The table below lists the Poisson's ratio and longitudinal speed of sound of 9 crystals that contain scandium. I calculated all values with MACE-MPA-0 in MACE. A calculation of this kind cannot settle whether every crystal here can be made, and a few of them exist only on paper.

<table>
<tr><th>crystal</th><th>structure</th><th>Poisson's ratio</th><th>longitudinal speed of sound (km/s)</th></tr>
<tr><td>CsScPBr</td><td>R3m</td><td>0.29</td><td>3.66</td></tr>
<tr><td>La2YScO6</td><td>P2_1/c</td><td>0.30</td><td>6.35</td></tr>
<tr><td>ScAlSi2O7</td><td>C2</td><td>0.31</td><td>8.87</td></tr>
<tr><td>ScNbO4</td><td>P2/c</td><td>0.33</td><td>7.17</td></tr>
<tr><td>ScInN2</td><td>R-3m</td><td>0.25</td><td>6.65</td></tr>
<tr><td>ScPdRu</td><td>Imma</td><td>0.36</td><td>5.00</td></tr>
<tr><td>ScAlAu</td><td>half-Heusler</td><td>0.36</td><td>3.71</td></tr>
<tr><td>LaSc2AlO6</td><td>R3</td><td>0.32</td><td>6.93</td></tr>
<tr><td>Lu2ScAlO6</td><td>P4/mmm</td><td>0.26</td><td>6.49</td></tr>
</table>

The longitudinal speed of sound barely separates CsScPBr (3.66 km/s) from ScAlAu (3.71 km/s). The Poisson's ratio does, at 0.29 against 0.36. The longitudinal speed of sound tells me little about the Poisson's ratio here. The two do not seem to be related in any clear way.